# Computed minimum direct gap and effective electron mass for crystals of three elements

Each of the 13 crystals of three elements below is given with its minimum direct gap and effective electron mass. These were calculated with BEEF-vdW in VASP 6.6.1.

| crystal | minimum direct gap (eV) | electron mass (mₑ) |
|---|---|---|
| AlIn4P5 (R3m) | 0.80 | 0.07 |
| NaBeBi (P6_3/mmc) | 0.70 | 0.09 |
| ZnSnO3 (R3c) | 1.13 | 0.17 |
| ScAuTe2 (R-3m) | 0.77 | 0.26 |
| LuBiO4 (I4_1/a) | 0.69 | 0.26 |
| LuSbO4 (I4_1/a) | 2.22 | 0.35 |
| HfSiS4 (I4_1/amd) | 1.93 | 0.35 |
| Sr2SiO4 (I4/mmm) | 4.65 | 0.39 |
| Sr2PbO4 (I4/mmm) | 1.51 | 0.42 |
| LuGaO3 (cubic perovskite) | 3.89 | 0.52 |
| YGaO3 (cubic perovskite) | 3.46 | 0.53 |
| ScAuO2 (R-3m) | 2.23 | 0.62 |
| LuNbO4 (I4_1/a) | 3.82 | 2.18 |

- LuNbO4 has the largest effective electron mass in the table, 2.18 mₑ. AlIn4P5 has the smallest effective electron mass, 0.07 mₑ.
- A larger minimum direct gap goes with a larger effective electron mass in most cases here.
- An exception is Sr2SiO4. It has a larger minimum direct gap than ScAuO2 (4.65 eV and 2.23 eV), yet a smaller effective electron mass (0.39 mₑ and 0.62 mₑ).
- AlIn4P5 and LuBiO4 likewise do not follow the tendency. With 0.80 eV, the minimum direct gap of AlIn4P5 is larger than the 0.69 eV of LuBiO4. Its effective electron mass of 0.07 mₑ is nonetheless smaller than 0.26 mₑ.